Calculations with LDA, run in VASP, provide the formation energy, density and density of states near the Fermi level of the 16 crystals that contain platinum in the table below. The calculations do not produce the mean atomic mass. It follows from the formula.

| crystal | structure | formation energy (eV/atom) | density (g/cm³) | mean atomic mass (u) | DOS within 0.2 eV of the Fermi level (states/eV per atom) |
|---|---|---|---|---|---|
| LaPtSi | I4_1md | -1.1480 | 9.4 | 121 | 0.7 |
| LaHfPt2 | Amm2 | -0.9767 | 14.3 | 177 | 0.6 |
| CoNi2PtSi4 | Pm | -0.6608 | 8.2 | 60 | 0.3 |
| Co3PtSi4 | R3 | -0.6400 | 8.9 | 61 | 0.4 |
| Ni3PtSi3Ge | Pm | -0.5775 | 8.6 | 66 | 0.3 |
| LiGaInPt | F-43m | -0.5756 | 10.4 | 97 | 0.2 |
| Pt5SiSn | P4/mmm | -0.5598 | 17.1 | 160 | 0.1 |
| LiGaCdPt | F-43m | -0.5268 | 10.6 | 96 | 0.3 |
| Al3Pt | P6_3/mmc | -0.5132 | 7.4 | 69 | 0.5 |
| Al3Cu3Pt2 | P-6m2 | -0.4678 | 9.6 | 83 | 0.4 |
| LuCu4Pt | F-43m | -0.4519 | 13.1 | 104 | 0.6 |
| ZnAl4Pt | I422 | -0.4003 | 6.6 | 61 | 0.3 |
| GaInPt4 | P-6m2 | -0.3945 | 17.2 | 161 | 0.3 |
| NiPtMo2 | Pmmm | -0.1807 | 13.5 | 111 | 0.8 |
| PtSb4 | Ccce | -0.0888 | 9.3 | 136 | 0.6 |
| Cd4Pt | Ccce | -0.0060 | 9.6 | 129 | 0.4 |

In most cases, a crystal with a higher density also shows a higher mean atomic mass. LiGaCdPt runs against this tendency: its density is higher than that of PtSb4 (10.6 g/cm³ against 9.3 g/cm³), yet its mean atomic mass is lower (96 u against 136 u). Although the atoms of PtSb4 are heavier, it is the less dense of the two, because they take up more room: 24.38 Å³ per atom against 15.07 Å³ for LiGaCdPt. The comparison of LiGaInPt with LaPtSi shows the same kind of departure. With 10.4 g/cm³ against 9.4 g/cm³, LiGaInPt has the higher density, but its mean atomic mass of 97 u is lower than that of LaPtSi, which is 121 u. Density divides the mean atomic mass by the volume per atom. The heavier atoms of LaPtSi raise the numerator, but its volume per atom of 21.26 Å³, against 15.42 Å³ for LiGaInPt, raises the denominator even more, so LaPtSi is less dense.